The table below gives the elastic constant C11, elastic constant C44, density and mean nearest-neighbour distance of 17 crystals that contain gallium, calculated with PET-MAD-S 1.6 in UPET 0.3.1.

```
crystal	C11 (GPa)	C44 (GPa)	density (g/cm³)	mean nearest-neighbour distance (Å)
KGaF4 (I-4m2)	56.23	15.98	3.258	1.9449
Al5GaAs6 (P31m)	127.42	31.96	3.947	2.4572
Sc4AlGa3N8 (P-4)	213.25	85.13	4.307	1.9821
Sc2Ga (P6_3/mmc)	147.68	51.50	4.350	2.8672
BaAlGa (P-6m2)	83.09	24.62	4.360	2.9374
GaAlAs2 (R3m)	128.06	35.27	4.476	2.4566
ScAl2Ga3N6 (P3m1)	332.20	56.92	4.703	1.9310
Y4GaN5 (R3m)	173.99	29.20	4.859	2.1716
Ga2TeSe2 (I4_1md)	59.31	19.74	4.870	2.4563
GaInAs2 (P3m1)	100.95	26.88	5.409	2.5199
Ga2In2BiSbP2 (P3m1)	67.66	20.43	5.640	2.5817
GaCuTe2 (I-42d)	71.12	33.45	5.882	2.5917
Al3Ga3Cd2 (P-4m2)	94.76	8.95	5.887	2.9305
GaInBiP (P3m1)	59.89	18.25	6.130	2.6012
GaInBiSb (R3m)	69.95	19.91	6.356	2.7710
AlGaAu (half-Heusler)	119.31	40.00	8.809	2.6197
TiGaAgPd (F-43m)	127.50	59.38	8.844	2.7251
```

On balance, a higher elastic constant C44 goes with a higher elastic constant C11 in this set. One departure from the trend involves Ga2In2BiSbP2 and Al3Ga3Cd2. The elastic constant C44 is 20.43 GPa for Ga2In2BiSbP2 and 8.95 GPa for Al3Ga3Cd2, whereas the elastic constant C11 is 67.66 GPa and 94.76 GPa respectively, so the elastic constant C11 of Ga2In2BiSbP2 is lower despite its higher elastic constant C44.